Calculated volume per atom, effective electron mass, band gap and formation energy of crystals that contain silicon

Using PBEsol in VASP, we obtain the volume per atom, effective electron mass, band gap and formation energy of 15 crystals that contain silicon. The table below lists the results.

| crystal | volume per atom (Å³) | electron mass (mₑ) | band gap (eV) | formation energy (eV/atom) |
|---|---|---|---|---|
| MgSiSb2 (Pna2_1) | 30.085 | 0.355 | 0.695 | -0.0059 |
| Mg3ZnSi4As8 (P1) | 22.970 | 0.148 | 1.054 | -0.2447 |
| SiC (zinc blende) | 10.354 | 0.287 | 1.235 | -0.2719 |
| CdAg2SiSe4 (Aem2) | 25.042 | 0.072 | 0.324 | -0.3162 |
| MgCdCu4Si2Se8 (Pm) | 21.818 | 0.094 | 0.592 | -0.4430 |
| SiGe3As4O2 (P1) | 20.658 | 0.278 | 0.483 | -0.4566 |
| ZnAl6SiN8 (Pm) | 10.433 | 0.330 | 2.750 | -1.3346 |
| In4Si3O12 (I-43d) | 12.307 | 0.279 | 1.315 | -2.0697 |
| ZrSiPb2O6 (P4mm) | 12.358 | 0.254 | 2.047 | -2.2449 |
| ZrSiGe2O8 (C2) | 16.919 | 0.641 | 4.422 | -2.3457 |
| Si3SnO8 (C2/m) | 8.846 | 0.367 | 3.317 | -2.4684 |
| YNbSiGeO8 (I-4m2) | 11.422 | 2.328 | 2.922 | -2.7269 |
| Hf2SiSnO8 (Imm2) | 11.168 | 0.384 | 2.493 | -2.8497 |
| TiSiO4 (P6_3mc) | 20.602 | 2.801 | 4.088 | -2.9624 |
| Zr3SiO8 (Immm) | 11.441 | 1.142 | 2.476 | -3.2193 |

TiSiO4 has the largest effective electron mass in the table, 2.801 mₑ, and CdAg2SiSe4 has the smallest, 0.072 mₑ. The table shows a general tendency for the band gap to increase along with the effective electron mass, although not in every case. Compared with ZrSiPb2O6, MgSiSb2 has a larger effective electron mass, 0.355 mₑ against 0.254 mₑ, but a band gap that is smaller, 0.695 eV against 2.047 eV. The same happens for Zr3SiO8 and Si3SnO8. Here Zr3SiO8 has the larger effective electron mass of the two, 1.142 mₑ against 0.367 mₑ for Si3SnO8, and yet its band gap is smaller, at 2.476 eV compared with 3.317 eV. Splitting the table, we find a mean effective electron mass of 0.942 mₑ for the 9 crystals that contain oxygen and of 0.214 mₑ for the rest.